Calculated change in volume per atom, distance to the site's neighbours and substitution energy of point defects in crystals that contain tantalum

Included here are 10 point defects in crystals that contain tantalum, each with its change in volume per atom, distance to the site's neighbours and substitution energy. The calculations were carried out in VASP 6.6.1 at the PBEsol level.

```
crystal,crystal structure,defect,change in volume (%),mean distance to neighbours (Å),substitution energy (eV)
TaNb2CN2,P3m1,"W-doped, cell of 24 atoms",-0.55,2.176,1.07
TaNb3N4,P-6m2,"Sn-doped, cell of 24 atoms",1.90,2.381,5.02
TaNbN,P31m,"B-doped, cell of 27 atoms",1.18,2.189,2.22
ScTaN2,P6_3/mmc,"P-doped, cell of 32 atoms",3.44,2.347,3.99
TaCr3CN3,P3m1,"B-doped, cell of 32 atoms",0.57,2.172,0.53
TaMoCN,R3m,"B-doped, cell of 28 atoms",0.33,2.202,-0.18
TaSi5C6,P3m1,"Al-doped, cell of 48 atoms",0.67,1.980,0.90
YTaO4,P2/c,"La-doped, cell of 24 atoms",3.09,2.449,0.42
HfTaNb2C4,P4/mmm,"Sn-doped, cell of 32 atoms",1.28,2.291,5.40
TaBiSN2,P-6m2,"Si-doped, cell of 30 atoms",-1.75,1.735,-3.02
```

The values of change in volume per atom span from -1.75 % (Si-doped TaBiSN2) up to 3.44 % (P-doped ScTaN2). Sorting the table by change in volume per atom shows that the distance to the site's neighbours is mostly larger where the change in volume per atom is larger, though not in every case. One counter-example is Al-doped TaSi5C6, whose change in volume per atom of 0.67 % is larger than the -0.55 % of W-doped TaNb2CN2. Even so, its distance to the site's neighbours is smaller, at 1.980 Å compared with 2.176 Å. The pure elements serve as the source and sink of exchanged atoms, and all defects are neutral.